Here are the change in volume per atom and distance to the site's neighbours I got for 8 point defects in crystals that contain titanium. All values were calculated in VASP with AM05.

```
crystal     crystal structure                      defect  change in volume (%)  mean distance to neighbours (Å)
Ti10Ga6C                P-31m                      10% Ta                 0.588                            2.675
TiNbPb2O6                Pmm2                     8.33% N                 3.129                            2.056
TiCr3Al2C2               P3m1                    16.7% Nb                 4.289                            2.163
TiSiO4                   Cmmm                       25% F                 5.197                            2.070
TiN                 rock salt                    12.5% Pd                 2.984                            2.235
TiTa2Si2               P4/mbm  Sb-doped, cell of 30 atoms                 2.227                            2.705
TiCr2             cubic Laves  Mo-doped, cell of 24 atoms                 1.734                            2.463
Ti2N                 I4_1/amd                       25% V                -3.807                            1.986
```

Plotting the change in volume per atom against the distance to the site's neighbours for these crystals gave no clear pattern. TiSiO4 with 25% F had the largest change in volume per atom in the table (5.197 %), and Ti2N with 25% V had the smallest change in volume per atom (-3.807 %).